Results for crystals that contain chlorine: formation energy and Fermi velocity

Below are formation energy and Fermi velocity for 14 crystals that contain chlorine, as obtained from calculations with PBE+D3(BJ) in VASP. The column for mean atomic mass is computed from the formula alone.

```json
[
  {"crystal": "HfCl", "structure": "R-3m", "formation energy (eV/atom)": -1.3555, "mean atomic mass (u)": 107.0, "mean Fermi velocity (×10⁵ m/s)": 2.59},
  {"crystal": "YInCl2", "structure": "R3m", "formation energy (eV/atom)": -1.1883, "mean atomic mass (u)": 68.7, "mean Fermi velocity (×10⁵ m/s)": 1.67},
  {"crystal": "ZrCl", "structure": "wurtzite", "formation energy (eV/atom)": -0.9338, "mean atomic mass (u)": 63.3, "mean Fermi velocity (×10⁵ m/s)": 2.60},
  {"crystal": "RuCl2O", "structure": "Immm", "formation energy (eV/atom)": -0.8245, "mean atomic mass (u)": 47.0, "mean Fermi velocity (×10⁵ m/s)": 7.00},
  {"crystal": "MgCuPCl", "structure": "R3m", "formation energy (eV/atom)": -0.6741, "mean atomic mass (u)": 38.6, "mean Fermi velocity (×10⁵ m/s)": 6.21},
  {"crystal": "ScCuSbCl", "structure": "R3m", "formation energy (eV/atom)": -0.6732, "mean atomic mass (u)": 66.4, "mean Fermi velocity (×10⁵ m/s)": 5.08},
  {"crystal": "NbPCl", "structure": "P3m1", "formation energy (eV/atom)": -0.6136, "mean atomic mass (u)": 53.1, "mean Fermi velocity (×10⁵ m/s)": 3.19},
  {"crystal": "NbSbCl", "structure": "P3m1", "formation energy (eV/atom)": -0.5472, "mean atomic mass (u)": 83.4, "mean Fermi velocity (×10⁵ m/s)": 4.25},
  {"crystal": "AlAuPCl", "structure": "R3m", "formation energy (eV/atom)": -0.2761, "mean atomic mass (u)": 72.6, "mean Fermi velocity (×10⁵ m/s)": 4.60},
  {"crystal": "CdHgAsCl", "structure": "P3m1", "formation energy (eV/atom)": -0.2541, "mean atomic mass (u)": 105.8, "mean Fermi velocity (×10⁵ m/s)": 3.62},
  {"crystal": "InAuAsCl", "structure": "P3m1", "formation energy (eV/atom)": -0.1176, "mean atomic mass (u)": 105.5, "mean Fermi velocity (×10⁵ m/s)": 4.03},
  {"crystal": "CuCl2", "structure": "fluorite", "formation energy (eV/atom)": -0.1151, "mean atomic mass (u)": 44.8, "mean Fermi velocity (×10⁵ m/s)": 1.71},
  {"crystal": "InCuAsCl", "structure": "R3m", "formation energy (eV/atom)": -0.0774, "mean atomic mass (u)": 72.2, "mean Fermi velocity (×10⁵ m/s)": 3.89},
  {"crystal": "AuBiAsCl", "structure": "R3m", "formation energy (eV/atom)": -0.0076, "mean atomic mass (u)": 129.1, "mean Fermi velocity (×10⁵ m/s)": 4.50}
]
```

Formation energy and Fermi velocity show no consistent connection in these data.